# Calculated minimum optical phonon frequency and elastic constant C33 for crystals of space group P6_3/mcm

Calculations with PET-OMat-S in UPET 0.3.1 give the minimum optical phonon frequency and elastic constant C33 of the 14 crystals of space group P6_3/mcm shown in the table.

| crystal | min. optical phonon at Γ (cm⁻¹) | C33 (GPa) |
|---|---|---|
| Nb5P6 | −55.79 | 168.2 |
| Ta5P6 | −34.11 | 138.3 |
| La5Pb3Br | 31.77 | 54.2 |
| Th5Sn3 | 37.16 | 123.4 |
| W5Ge3 | 45.81 | 361.1 |
| Mn5Ga3 | 50.43 | 136.0 |
| Mn5Sn3 | 57.83 | 126.3 |
| Hf3Ga3Mo2 | 60.87 | 279.4 |
| Ti2V3Ge3 | 64.83 | 260.0 |
| Hf3Ti2Ge3 | 74.27 | 255.4 |
| Zr3W2Si3 | 77.69 | 384.1 |
| Zr3Ti2Ge3 | 86.20 | 232.6 |
| Ta5C6 | 89.67 | 421.8 |
| Nb5C6 | 118.05 | 369.2 |

Reading down the minimum optical phonon frequency column, the highest value is that of Nb5C6, 118.05 cm⁻¹, and the lowest value is that of Nb5P6, −55.79 cm⁻¹. As a rule, though not without exception, a crystal with a higher minimum optical phonon frequency also has a higher elastic constant C33. The trend does not hold for every pair. Zr3Ti2Ge3 has the higher minimum optical phonon frequency (86.20 cm⁻¹ against 45.81 cm⁻¹), yet its elastic constant C33 is lower than that of W5Ge3 (232.6 GPa against 361.1 GPa). The tendency fails for Th5Sn3 and Nb5P6 too. Although the minimum optical phonon frequency of Th5Sn3, 37.16 cm⁻¹, is higher than that of Nb5P6, −55.79 cm⁻¹, the elastic constant C33 of Th5Sn3, 123.4 GPa, is lower than that of Nb5P6, 168.2 GPa. The table of phonon frequencies should be read with one convention in mind: a negative value marks an imaginary frequency. Where such a value occurs, the structure is not stable in this form.